For 7 films that contain carbon I calculated the minimum direct gap and ionisation energy with PBEsol, running the calculations in GPAW 26.7.0. The table lists the results. The structures used here had already been relaxed with PBE.

| crystal | crystal structure | film | minimum direct gap (eV) | ionisation energy (eV) |
|---|---|---|---|---|
| NaLiC2(100) | Imm2 | 8.1 Å | 3.56 | 4.6 |
| SiC(10-10) | P6_3mc | 5.4 Å, H-capped | 3.04 | 5.1 |
| MgC2(001) | I4/mmm | 11.3 Å | 2.67 | 6.8 |
| Si2GeC(100) | Pmn2_1 | 6.7 Å | 0.74 | 5.0 |
| Ge3C(11-20) | R3m | 3.7 Å | 0.70 | 4.6 |
| GeSn2C(11-20) | R3m | 4.0 Å | 0.54 | 4.5 |
| VTlC2(11-20) | R3m | 7.0 Å | 0.44 | 3.9 |

I see a tendency for crystals with a higher ionisation energy to have a larger minimum direct gap too, with some exceptions. MgC2(001) has a higher ionisation energy than NaLiC2(100) (6.8 eV against 4.6 eV), yet its minimum direct gap is smaller (2.67 eV against 3.56 eV).